# Band gaps of crystals of three elements

The table lists band gaps for 17 crystals of three elements, calculated with M11-L in VASP 6.6.1. The crystal structures had been relaxed with r2SCAN before these calculations. Mean atomic mass comes from the formula, not from the calculations.

```
crystal,structure,band gap (eV),mean atomic mass (u)
GaAuTe2,I-42d,0.7,130.5
ZnCd2Te3,Cmc2_1,2.1,112.2
CdHgAs4,F222,0.5,102.1
AlGaRh2,Heusler,0.0,75.6
IrWO4,I4_1md,0.0,73.3
LaBiO4,C2/c,1.3,68.6
ZnSiAs2,I-42d,1.7,60.8
Hf2CN4,P-3m1,2.8,60.7
Al3NiRh2,P-3m1,0.0,57.6
Al3NiRu2,P-3m1,0.0,57.0
HfGe5N8,R-3m,0.9,46.7
Al3NiCu2,P-3m1,0.0,44.5
NaZnP,P4/nmm,1.0,39.8
Cr4BC,I422,0.0,38.5
Ge2PN3,P2_1,0.9,36.4
SiGe5N8,R-3m,2.5,35.9
NaMgP,P4/nmm,1.8,26.1
```

Mean atomic mass and band gap look unrelated across these entries.